### Computed shear modulus and minimum optical phonon frequency: crystals of four elements

For 13 crystals of four elements, the shear modulus and minimum optical phonon frequency were calculated with PET-OMAD-S. The calculations were run in UPET 0.3.1, and the results are collected in the table. The mean atomic mass is derived from the formula of each crystal rather than calculated.

| crystal | mean atomic mass (u) | shear modulus (GPa) | min. optical phonon at Γ (cm⁻¹) |
|---|---|---|---|
| YSc2AlN4 (Cm) | 32.7 | 126.62 | 180.30 |
| Zr2NbCN2 (I4mm) | 52.6 | 145.94 | 154.99 |
| TiW2Si3Ge3 (Cm) | 79.7 | 124.51 | 116.89 |
| Hf2Ru3MoSi3 (Amm2) | 93.4 | 103.81 | 97.71 |
| Zr3Hf2NbN6 (P3m1) | 67.3 | 144.16 | 72.94 |
| PtSn3SeS7 (R3m) | 71.2 | 23.19 | 55.31 |
| Ga6SbAs4P (R3) | 72.6 | 35.96 | 51.02 |
| InCdS2Br (C2/m) | 74.3 | 20.19 | 38.52 |
| Si4Ge4SnC (R3m) | 53.4 | 35.90 | 38.10 |
| Ba2Hf2P3Cl3 (P-6m2) | 83.1 | 5.02 | 11.78 |
| Cs2ScCuCl6 (P-3m1) | 58.7 | 7.30 | -32.73 |
| Cs2GeSnI6 (P4/m) | 121.9 | 9.06 | -92.05 |
| Cs2AuPCl6 (P4/mmm) | 70.6 | 14.07 | -145.59 |

When the crystals are compared by shear modulus, those with the higher values are mostly found to have a higher minimum optical phonon frequency too. Cs2AuPCl6 and Ba2Hf2P3Cl3 go against this. Although the shear modulus of Cs2AuPCl6 (14.07 GPa) is higher than that of Ba2Hf2P3Cl3 (5.02 GPa), a lower minimum optical phonon frequency is obtained for Cs2AuPCl6: -145.59 cm⁻¹ against 11.78 cm⁻¹. Among the listed crystals, 3 contain caesium. Their mean minimum optical phonon frequency is -90.12 cm⁻¹, against 81.76 cm⁻¹ for the others. Imaginary phonon frequencies are given as negative values in this table, and their presence indicates that the structure is not stable as it stands.